Longitudinal speed of sound and density of crystals of four elements

The table below lists the longitudinal speed of sound and density of 14 crystals of four elements, all calculated with PET-OMat-S in UPET.

```
crystal	structure	longitudinal speed of sound (km/s)	density (g/cm³)
AlGaPN	Pmc2_1	7.344	3.82
Si3Ge2SnC2	Cmm2	5.652	4.62
NaTiIN	R3m	4.632	4.69
Zn2CdHgS4	P1	4.198	5.12
GeSnAsP	Cm	3.988	5.61
GaB2Sb2As	P3m1	4.609	5.68
AlIn7AsN7	Pm	5.165	6.25
Y4MgScIr2	R-3m	3.805	7.40
Nb4CrCN4	R3m	7.224	7.62
Ti4NiPt3Si4	P-43m	5.713	7.98
LaYRh6Sn4	P6/mmm	4.773	9.08
TaNbWC3	Imm2	6.651	12.35
Ta2VW3C6	Cm	6.620	13.45
NiCu3Pt2Ir3	P31m	4.601	16.43
```

The highest density in the table belongs to NiCu3Pt2Ir3, at 16.43 g/cm³, and the lowest to AlGaPN, at 3.82 g/cm³. Knowing the density of a crystal in this table tells us little about its longitudinal speed of sound.